Crystals that contain germanium: Poisson's ratio, transverse speed of sound and density

Here we give the Poisson's ratio, transverse speed of sound and density of 7 crystals that contain germanium. The values come from optB88-vdW calculations in VASP 6.6.1.

| crystal | Poisson's ratio | transverse speed of sound (km/s) | density (g/cm³) |
|---|---|---|---|
| GeCO4 (I-4) | 0.26 | 3.1 | 3.69 |
| SiGe (zinc blende) | 0.20 | 3.8 | 3.83 |
| SiGe (wurtzite) | 0.20 | 3.8 | 3.83 |
| GeTe (R3m) | 0.23 | 2.0 | 5.84 |
| GeO2 (rutile) | 0.27 | 4.5 | 5.90 |
| GeTe (NiAs type) | 0.25 | 2.2 | 5.90 |
| NbGe2 (I4/mmm) | 0.18 | 3.7 | 7.93 |

We see no clear link between the density and the Poisson's ratio in these data. GeO2 has the highest Poisson's ratio in the table, 0.27. NbGe2 has the lowest, 0.18.